## Notes on gadolinium-doped crystals: substitution energy, change in volume per atom and distance to the site's neighbours

The following 10 gadolinium-doped crystals were calculated with PBEsol. The program was the unnamed code. The table shows their substitution energy, change in volume per atom and distance to the site's neighbours.

```
crystal,crystal structure,defect,substitution energy (eV),change in volume (%),mean distance to neighbours (Å)
LaCo2Ge2,I4/mmm,"Gd-doped, cell of 25 atoms",-0.1,-1.376,3.182
LaMnSi2,Cmcm,"Gd-doped, −1% biaxial strain in the (010) plane, cell of 32 atoms",-0.2,-0.569,3.136
InSb,zinc blende,"Gd-doped, cell of 32 atoms",-0.4,1.411,2.982
Ru,hcp,"Gd-doped, cell of 36 atoms",1.8,2.006,2.763
CdS,zinc blende,"Gd-doped, cell of 32 atoms",-2.0,2.173,2.644
MoP,WC type,"Gd-doped, cell of 36 atoms",0.7,2.409,2.573
Ce2YO3,P-3m1,"Gd-doped, cell of 24 atoms",0.1,0.393,2.389
Y2O3,C2/m,"Gd-doped, cell of 45 atoms",0.3,0.290,2.368
ZrO2,P2_1/c,"Gd-doped, cell of 24 atoms",2.7,2.852,2.282
TiO2,I4_1/amd,"Gd-doped, cell of 30 atoms",2.4,4.983,2.197
```

The distance to the site's neighbours and the change in volume per atom tend to move in opposite directions. Where the distance to the site's neighbours is larger, the change in volume per atom is mostly smaller. Compare Gd-doped Ru and Gd-doped Y2O3. The distance to the site's neighbours of Gd-doped Ru is larger, at 2.763 Å against 2.368 Å. Yet its change in volume per atom is larger: 2.006 % against 0.290 %. The same holds for Gd-doped CdS and Gd-doped Ce2YO3. The distance to the site's neighbours of Gd-doped CdS is 2.644 Å, and that of Gd-doped Ce2YO3 is 2.389 Å. Thus Gd-doped CdS has the larger distance to the site's neighbours. Its change in volume per atom of 2.173 % is nevertheless larger than the 0.393 % of Gd-doped Ce2YO3. All defects considered here are neutral. Energies are given for atoms exchanged with the pure elements.